# Calculated maximum zone-centre phonon frequency without LO shift and minimum direct gap of crystals that contain lead

For 10 crystals that contain lead, the maximum zone-centre phonon frequency without LO shift and minimum direct gap were calculated with PBEsol using the unnamed code, and the results are collected in the following table.

\begin{tabular}{lrrr}
\hline
crystal & structure & max. phonon at Γ, no LO shift (cm⁻¹) & minimum direct gap (eV) \\
\hline
Hf3SnPb2O9 & P-3m1 & 841 & 2.111 \\
ZrAl2PbO6 & P4/mmm & 825 & 2.649 \\
ZrTiPb2O6 & Fm-3m & 820 & 2.426 \\
CaTi2PbO6 & I-42m & 797 & 1.862 \\
Ba2ZrPbO6 & I4/m & 719 & 2.215 \\
ZnPbSeS & R3m & 295 & 1.440 \\
CdPbTe2 & Pmc2\_1 & 152 & 1.347 \\
Cd2Pb2Te3Se & P3m1 & 148 & 1.352 \\
KTlPb2I6 & P4/mmm & 123 & 1.302 \\
SnPb3Te4 & C2/m & 109 & 0.399 \\
\hline
\end{tabular}

The maximum zone-centre phonon frequency without LO shift and the minimum direct gap tend to rise together: most crystals with a higher maximum zone-centre phonon frequency without LO shift also have a larger minimum direct gap. The comparison of Hf3SnPb2O9 with ZrTiPb2O6 runs against this pattern. Although Hf3SnPb2O9 has a higher maximum zone-centre phonon frequency without LO shift (841 cm⁻¹ versus 820 cm⁻¹), its minimum direct gap of 2.111 eV is smaller than that of ZrTiPb2O6 (2.426 eV). Among the crystals in the table, ZrAl2PbO6 has the largest minimum direct gap, at 2.649 eV, and SnPb3Te4 the smallest, at 0.399 eV. Grouping the table shows a difference in minimum direct gap: a mean of 2.253 eV for the 5 crystals that contain oxygen, and 1.168 eV for the rest.